The following table gives the minimum optical phonon frequency, elastic constant C33, transverse speed of sound and mean nearest-neighbour distance for 13 crystals that contain platinum. The values are results of SevenNet-l3i5 calculations run in SevenNet.

```json
[
  {"crystal": "Mg2Pt3O8", "structure": "R-3m", "min. optical phonon at Γ (cm⁻¹)": 117.2, "C33 (GPa)": 194.48, "transverse speed of sound (km/s)": 2.0, "mean nearest-neighbour distance (Å)": 2.0632},
  {"crystal": "Co2Ni5Pt", "structure": "P4/mmm", "min. optical phonon at Γ (cm⁻¹)": 112.7, "C33 (GPa)": 332.87, "transverse speed of sound (km/s)": 3.0, "mean nearest-neighbour distance (Å)": 2.4994},
  {"crystal": "Al3NiPt", "structure": "P3m1", "min. optical phonon at Γ (cm⁻¹)": 133.2, "C33 (GPa)": 267.06, "transverse speed of sound (km/s)": 2.6, "mean nearest-neighbour distance (Å)": 2.5028},
  {"crystal": "Fe2Ni5Pt", "structure": "P4/mmm", "min. optical phonon at Γ (cm⁻¹)": 88.1, "C33 (GPa)": 261.07, "transverse speed of sound (km/s)": 2.6, "mean nearest-neighbour distance (Å)": 2.5082},
  {"crystal": "MnCo9Pt2", "structure": "P-3m1", "min. optical phonon at Γ (cm⁻¹)": 43.0, "C33 (GPa)": 374.67, "transverse speed of sound (km/s)": 2.8, "mean nearest-neighbour distance (Å)": 2.5132},
  {"crystal": "Mn3CoNiPt", "structure": "P4mm", "min. optical phonon at Γ (cm⁻¹)": 94.3, "C33 (GPa)": 150.66, "transverse speed of sound (km/s)": 2.3, "mean nearest-neighbour distance (Å)": 2.5430},
  {"crystal": "Al3NiPtRu", "structure": "P4mm", "min. optical phonon at Γ (cm⁻¹)": 60.8, "C33 (GPa)": 211.00, "transverse speed of sound (km/s)": 2.1, "mean nearest-neighbour distance (Å)": 2.5593},
  {"crystal": "Cu2PtRh", "structure": "R3m", "min. optical phonon at Γ (cm⁻¹)": 65.0, "C33 (GPa)": 291.23, "transverse speed of sound (km/s)": 2.2, "mean nearest-neighbour distance (Å)": 2.6051},
  {"crystal": "Cu2PtIr", "structure": "R3m", "min. optical phonon at Γ (cm⁻¹)": 59.7, "C33 (GPa)": 330.82, "transverse speed of sound (km/s)": 2.1, "mean nearest-neighbour distance (Å)": 2.6231},
  {"crystal": "AlCuPt2", "structure": "I-4m2", "min. optical phonon at Γ (cm⁻¹)": 76.0, "C33 (GPa)": 227.85, "transverse speed of sound (km/s)": 1.5, "mean nearest-neighbour distance (Å)": 2.6428},
  {"crystal": "Ta3Nb3AlPt", "structure": "R3", "min. optical phonon at Γ (cm⁻¹)": 73.2, "C33 (GPa)": 242.28, "transverse speed of sound (km/s)": 2.0, "mean nearest-neighbour distance (Å)": 2.6686},
  {"crystal": "CuPtIrRu", "structure": "P4mm", "min. optical phonon at Γ (cm⁻¹)": 74.8, "C33 (GPa)": 183.89, "transverse speed of sound (km/s)": 2.0, "mean nearest-neighbour distance (Å)": 2.6809},
  {"crystal": "Zr2CuPt", "structure": "P4/mmm", "min. optical phonon at Γ (cm⁻¹)": 46.9, "C33 (GPa)": 143.36, "transverse speed of sound (km/s)": 1.6, "mean nearest-neighbour distance (Å)": 2.8511}
]
```

As a rule, though not without exceptions, a higher transverse speed of sound is accompanied by a smaller mean nearest-neighbour distance. A counterexample is provided by Mn3CoNiPt and Mg2Pt3O8. The former has the higher transverse speed of sound, 2.3 km/s as opposed to 2.0 km/s, but the larger mean nearest-neighbour distance, 2.5430 Å as opposed to 2.0632 Å.

The transverse speed of sound ranges from 1.5 km/s for AlCuPt2 to 3.0 km/s for Co2Ni5Pt. For the rest of the table the mean transverse speed of sound is 2.1 km/s, whereas for the 3 crystals that contain cobalt it is 2.7 km/s.